The table lists the distance to the site's neighbours, change in volume per atom and density of states near the Fermi level of 7 point defects in crystals that contain lithium, calculated with PBEsol in VASP.

```
crystal,crystal structure,defect,mean distance to neighbours (Å),change in volume (%),DOS within 0.4 eV of the Fermi level (states/eV per atom)
Li3Mg3Ag2,Amm2,16.7% Au,2.899,-3.961,0.36
Li11Mg,P-6m2,"Cu-doped, cell of 48 atoms",2.912,-2.575,0.44
LiLaSnP2,Pmmm,16.7% Hf,2.871,-2.003,0.32
Li2Si,R-3m,"Ge-doped, cell of 24 atoms",2.325,0.416,0.19
Li3Al2,R-3m,12.5% Zn,2.886,-1.052,0.23
LiMg7,P-6m2,"Zn-doped, cell of 32 atoms",3.096,-1.615,0.39
LiAl2Pd,Heusler,"Ag-doped, cell of 32 atoms",2.664,1.081,0.21
```

- Ag-doped LiAl2Pd has the largest change in volume per atom in the table, 1.081 %, and Li3Mg3Ag2 with 16.7% Au the smallest, -3.961 %.
- The change in volume per atom and the density of states near the Fermi level largely move in opposite directions.
- Cu-doped Li11Mg breaks the pattern relative to Li3Mg3Ag2 with 16.7% Au. Its change in volume per atom is larger (-2.575 % against -3.961 %), and still its density of states near the Fermi level is higher (0.44 states/eV per atom against 0.36 states/eV per atom).
- Of the crystals, 3 contain magnesium. Their mean change in volume per atom is -2.717 %, compared with -0.390 % for the rest.